# Crystals of space group Cm: calculated longitudinal speed of sound, Young's modulus, transverse speed of sound and Poisson's ratio

Using tblite 0.8.0 with GFN1-xTB, longitudinal speed of sound, Young's modulus, transverse speed of sound and Poisson's ratio were calculated for 8 crystals of space group Cm. The table gives the results.

```
crystal	longitudinal speed of sound (km/s)	Young's modulus (GPa)	transverse speed of sound (km/s)	Poisson's ratio
B6PN5	14.27	633.46	9.02	0.167
Al2Ga3InP6	5.86	92.89	3.24	0.280
Ga6SbAs5	4.28	72.33	2.35	0.284
Al2Ga2InAsP4	5.58	89.19	3.05	0.286
Si6GeSn	6.51	102.37	3.50	0.296
Al5Ga2As6P	5.09	78.24	2.73	0.298
Si5Ge8Sn3	5.06	84.54	2.67	0.306
ScAlGa6In4N12	5.02	100.00	2.60	0.316
```

Sorting by Young's modulus puts the crystals roughly, but not strictly, in order of rising transverse speed of sound. Not every pair fits. ScAlGa6In4N12 has 100.00 GPa for the Young's modulus and Al2Ga2InAsP4 has 89.19 GPa, but the transverse speed of sound of ScAlGa6In4N12 (2.60 km/s) is lower than that of Al2Ga2InAsP4 (3.05 km/s). The Young's modulus ranges from 72.33 GPa for Ga6SbAs5 to 633.46 GPa for B6PN5. Mean Young's modulus: 86.53 GPa for the 5 crystals that contain gallium, 273.46 GPa for all others.